For this exercise, the maximum atomic spin moment and density of states near the Fermi level of 9 point defects in crystals that contain nickel were calculated with SCAN, using VASP 6.6.1, and collected in the table below. All crystal structures had been relaxed beforehand with PBEsol.

| crystal | crystal structure | defect | max. spin moment of an atom (μB) | DOS within 0.4 eV of the Fermi level (states/eV per atom) |
|---|---|---|---|---|
| NiS2 | Pa-3 | Pt-doped, cell of 24 atoms | 1.36 | 0.3 |
| Al2CoNi3 | P4mm | Al-on-Ni antisite (site 1 of 3), cell of 24 atoms | 1.54 | 0.5 |
| LaNi5 | P6/mmm | 25% K | 0.54 | 0.8 |
| TiNi4Mo | F-43m | Ti vacancy, cell of 23 atoms | 0.81 | 1.1 |
| Al4Co2NiAg | Pmmm | 25% Au | 1.25 | 0.3 |
| ZnNi3 | Cu3Au type | 25% Cu | 0.52 | 0.9 |
| FeNi3 | Cu3Au type | 12.5% Zn | 3.15 | 0.6 |
| Ti2Ni | antifluorite | Pt-doped, cell of 24 atoms | 0.62 | 1.2 |
| NiPd | WC type | Ni vacancy, cell of 35 atoms | 1.17 | 0.8 |

As a rule, though not without exceptions, the crystals with the higher density of states near the Fermi level were those with the smaller maximum atomic spin moment. One exception was FeNi3 with 12.5% Zn. Its density of states near the Fermi level of 0.6 states/eV per atom was higher than the 0.3 states/eV per atom of Al4Co2NiAg with 25% Au, but its maximum atomic spin moment of 3.15 μB was larger than the 1.25 μB of Al4Co2NiAg with 25% Au.